### Computed maximum atomic spin moments for crystals of space group P-6m2

The following 13 crystals of space group P-6m2 are shown with maximum atomic spin moments. The calculations used r2SCAN and were run in GPAW. The structures were relaxed with rev-vdW-DF2 before these calculations. The mean atomic mass comes from the chemical formula, not from the calculations.

| crystal | max. spin moment of an atom (μB) | mean atomic mass (u) |
|---|---|---|
| TaCrTe4 | 2.7 | 123.89 |
| CrMoTe4 | 2.6 | 109.72 |
| MoBiF | 1.8 | 107.98 |
| VMoTe4 | 1.2 | 109.55 |
| V2WMoTe8 | 1.2 | 116.87 |
| VMoSe4 | 1.1 | 77.13 |
| VWSe4 | 1.1 | 91.78 |
| VMoSe2S2 | 1.0 | 61.49 |
| VWS4 | 0.9 | 60.50 |
| V2WMoS8 | 0.9 | 53.18 |
| ReMoS4 | 0.7 | 68.40 |
| TaReSe2S2 | 0.6 | 98.20 |
| MoPF | 0.3 | 48.64 |

In general, the higher the mean atomic mass, the larger the maximum atomic spin moment. Not every pair fits. For TaReSe2S2 the mean atomic mass is 98.20 u, for VMoSe2S2 it is 61.49 u, so TaReSe2S2 has the higher mean atomic mass. Its maximum atomic spin moment, 0.6 μB, is still smaller than that of VMoSe2S2, 1.0 μB.

The table can be split by whether the crystals contain tellurium. The 4 that do have a mean maximum atomic spin moment of 1.9 μB. The others have a mean of 0.9 μB. CrMoTe4 and VMoTe4 have nearly the same mean atomic mass, 109.72 u and 109.55 u. Their maximum atomic spin moment differs clearly, 2.6 μB against 1.2 μB.